Results for crystals of space group R3m: cohesive energies

For 9 crystals of space group R3m, the cohesive energies were calculated in VASP at the PBEsol level and are listed in the table. Structure relaxation was done earlier, with HSE06+D3. Only the mean atomic mass is not a calculated value. It is derived from the formula.

```
crystal  cohesive energy (eV/atom)  mean atomic mass (u)
InBiTe3                       3.04                 141.3
TeCO                          4.87                  51.9
CuCN                          5.46                  29.9
InBiS3                        3.61                  84.0
SeCO                          5.16                  35.7
AuCN                          5.31                  74.3
InBiSe3                       3.36                 112.1
CSO                           5.48                  20.0
AgCN                          5.02                  44.6
```

CSO has the highest cohesive energy, at 5.48 eV/atom. InBiTe3 has the lowest, at 3.04 eV/atom. There is a general tendency for the mean atomic mass to be lower in crystals where the cohesive energy is higher. AuCN and AgCN break the pattern. AuCN has the higher cohesive energy, 5.31 eV/atom to 5.02 eV/atom, but its mean atomic mass is higher, 74.3 u to 44.6 u. The 3 crystals that contain indium have a mean cohesive energy of 3.34 eV/atom, the others one of 5.22 eV/atom. In the series InBiS3 3.61 eV/atom, InBiSe3 3.36 eV/atom, InBiTe3 3.04 eV/atom, each step down the group gives a lower cohesive energy.